Calculated density of states near the Fermi level and ionisation energy of single layers that contain tellurium

The values below are density of states near the Fermi level and ionisation energy of 6 single layers that contain tellurium, computed with rev-vdW-DF2 as implemented in VASP.

| crystal | DOS within 0.2 eV of the Fermi level (states/eV per atom) | ionisation energy (eV) |
|---|---|---|
| VTe2 | 0.64 | 5.247 |
| TiTe2 | 0.50 | 5.482 |
| W2Te3S | 0.25 | 4.971 |
| MoTe2 | 0.25 | 5.097 |
| WMoTe4 | 0.19 | 5.005 |
| WTe2 | 0.17 | 4.912 |

As a tendency, the density of states near the Fermi level grows with the ionisation energy across these crystals. The tendency does not hold for TiTe2 and VTe2. With 5.482 eV against 5.247 eV, TiTe2 leads in ionisation energy, while its density of states near the Fermi level of 0.50 states/eV per atom is lower than the 0.64 states/eV per atom of VTe2. A mean density of states near the Fermi level of 0.20 states/eV per atom holds for the 3 crystals that contain tungsten, and a mean of 0.46 states/eV per atom for all others.